We calculated the minimum direct gap and formation energy of 21 crystals that contain sulfur. The method was rVV10, and the program was VASP. The results are in the table. The mean atomic mass came from the formula alone, not from the calculations.

```
crystal            mean atomic mass (u)  minimum direct gap (eV)  formation energy (eV/atom)
H2C7S6 (P-1)                      18.56                    0.982                      0.1941
FePS3 (C2/m)                      36.60                    0.367                     −0.3390
CrMoS4 (P-6m2)                    46.03                    0.630                     −0.8435
ScInGeS4 (R3m)                    51.52                    0.995                     −1.0282
V2Pd3S8 (P-3m1)                   52.12                    1.238                     −0.6652
Zr3TiSe3S5 (P3m1)                 59.90                    0.299                     −1.4731
GeSb2S4 (R3m)                     63.48                    0.231                     −0.3436
Ge2SeS (Pmc2_1)                   64.07                    1.254                     −0.3362
TiSn3Se3S5 (P3m1)                 66.77                    0.361                     −0.6011
GeSnSb4S8 (C2/m)                  66.78                    0.388                     −0.3923
GeSnSb4S8 (R-3m)                  66.78                    0.389                     −0.3927
Ge4TeSeSO (Pm)                    68.14                    0.474                     −0.4208
CdSn5S6 (Cmm2)                    74.86                    0.441                     −0.4505
WMoSeS3 (P3m1)                    75.82                    0.983                     −0.8162
InBiS3 (R3m)                      84.00                    1.028                     −0.5562
WMo3Se6S2 (P3m1)                  84.14                    0.692                     −0.6450
Ge2Sn2TeSe2S (Pm)                 87.54                    0.699                     −0.3167
Hf2SeS3 (Cm)                      88.69                    0.879                     −1.5972
Ge4Sn4Te9S3 (P1)                 100.50                    0.405                     −0.1873
Y2Bi2Te3S3 (Pm)                  107.48                    0.582                     −1.0139
WMoTe3S (C2/m)                   115.77                    0.953                     −0.2571
```

No clear pattern connected mean atomic mass with minimum direct gap among these crystals.